This exercise uses calculated data for 10 crystals of the NiAs type. The table gives lattice parameters a, obtained with MS2 in VASP. Note on the mass column: it comes from the formula alone, not from the calculations.

```
crystal	a (Å)	mean atomic mass (u)
PtBi	4.36	202
PdBi	4.25	158
InP	3.84	73
NiAs	3.57	67
NbS	3.29	62
NbN	2.99	53
ZrN	3.18	53
NbC	3.12	52
SiGe	3.74	50
BP	3.04	21
```

Of all the crystals, PtBi has the largest lattice parameter a, with 4.36 Å. At the other end stands NbN, with 2.99 Å. The mean atomic mass and the lattice parameter a go roughly hand in hand here. A higher mean atomic mass generally comes with a larger lattice parameter a. An example against the trend is NbN compared with SiGe. With 53 u against 50 u, NbN has the higher mean atomic mass. Its lattice parameter a, however, is smaller: 2.99 Å against 3.74 Å. Split the table into two groups. The 3 crystals that contain niobium have a mean lattice parameter a of 3.13 Å. The others have a mean of 3.71 Å.